A look at crystals of space group P6/mmm through their density and volume per atom

Using VASP and the RPBE method, we computed the density and volume per atom for 12 crystals of space group P6/mmm, and the table gathers them in one place. The mean atomic mass was not computed in the calculations but derived from the formula.

```
crystal  mean atomic mass (u)  density (g/cm³)  volume per atom (Å³)
Te                     127.60             7.12                 29.75
TiB2                    23.16             4.41                  8.72
Tl                     204.38             9.98                 34.01
Pd                     106.42            10.96                 16.12
HfB2                    66.70            10.97                 10.10
Re                     186.21            20.17                 15.33
ZrB2                    37.61             5.98                 10.44
Sc                      44.96             2.92                 25.55
In                     114.82             6.52                 29.24
B                       10.81             2.64                  6.79
ScSi2                   33.71             3.21                 17.41
Y                       88.91             4.37                 33.81
```

The volume per atom ranges from 6.79 Å³ for B up to 34.01 Å³ for Tl. The volume per atom and the mean atomic mass are broadly linked, in that crystals with a larger volume per atom mostly show a higher mean atomic mass. Compare Y and Re: the volume per atom is larger for Y (33.81 Å³, against 15.33 Å³), while the mean atomic mass is lower (88.91 u, against 186.21 u). If we separate the 4 crystals that contain boron from the rest, the mean volume per atom comes to 9.01 Å³ for that group and 25.15 Å³ for the others.